We calculated the minimum direct gaps of 16 crystals that contain lutetium with SCAN, using VASP 6.6.1. The results are listed below. All structures had been relaxed beforehand with PBEsol. No calculation is needed for the mean atomic mass, since the formula determines it.

\begin{tabular}{lrrr}
\hline
crystal & structure & minimum direct gap (eV) & mean atomic mass (u) \\
\hline
Lu2ScInN4 & I-4m2 & 0.98 & 70.72 \\
LuTlTe2 & R-3m & 1.63 & 158.64 \\
LuTlSe2 & R-3m & 2.23 & 134.32 \\
LuNbPb2O6 & Fm-3m & 2.71 & 77.83 \\
LuGa2InO6 & P-3m1 & 2.73 & 52.52 \\
LuTlS2 & R-3m & 2.85 & 110.87 \\
Lu2ZnO4 & I4/mmm & 3.19 & 68.47 \\
LuYO3 & R-3c & 3.67 & 62.37 \\
LuAlGa2O6 & Cm & 3.77 & 43.74 \\
Lu2MgO4 & I4/mmm & 3.95 & 62.61 \\
LuScO3 & R3m & 4.03 & 53.58 \\
LaLuAl2O6 & I-42m & 4.36 & 46.38 \\
LaLuO3 & R-3c & 4.47 & 72.38 \\
Lu2AsPO8 & I-4m2 & 4.79 & 48.65 \\
Lu2Si2O7 & C2/m & 5.19 & 47.10 \\
LuBO3 & R-3c & 6.02 & 46.76 \\
\hline
\end{tabular}

- Of all entries, LuBO3 has the largest minimum direct gap (6.02 eV) and Lu2ScInN4 the smallest minimum direct gap (0.98 eV).
- Crystals with a larger minimum direct gap mostly have a lower mean atomic mass.
- LaLuO3 and LuGa2InO6 run counter to this tendency. The minimum direct gap of LaLuO3 (4.47 eV) exceeds that of LuGa2InO6 (2.73 eV), whereas the mean atomic mass of LaLuO3 (72.38 u) is higher than that of LuGa2InO6 (52.52 u).
- Averaged over the 12 crystals that contain oxygen, the minimum direct gap is 4.07 eV. For the rest it is 1.92 eV.
- Down the group, the minimum direct gap falls without a break: LuTlS2 2.85 eV, LuTlSe2 2.23 eV, LuTlTe2 1.63 eV.